Calculations with PW91 in SIESTA supplied the mean nearest-neighbour distance and band gap of the 9 crystals that contain oxygen shown in the table.

```
crystal,structure,mean nearest-neighbour distance (Å),band gap (eV)
VInAg2O5,P4mm,2.079,0.000
Ba2HfTiO6,P4/mmm,2.191,1.765
Sr3ZrHfSnO9,Amm2,2.235,3.408
Sr2LaTaO6,P4/mmm,2.268,0.000
Hf3GeO8,Pmmm,2.041,1.164
AlGaO3,R3c,1.904,3.510
GaCuO2,R3m,1.931,0.000
LiRhO2,R-3m,2.112,1.312
LiIO3,P6_3,1.952,2.523
```

The table shows no clear relation between the band gap and the mean nearest-neighbour distance.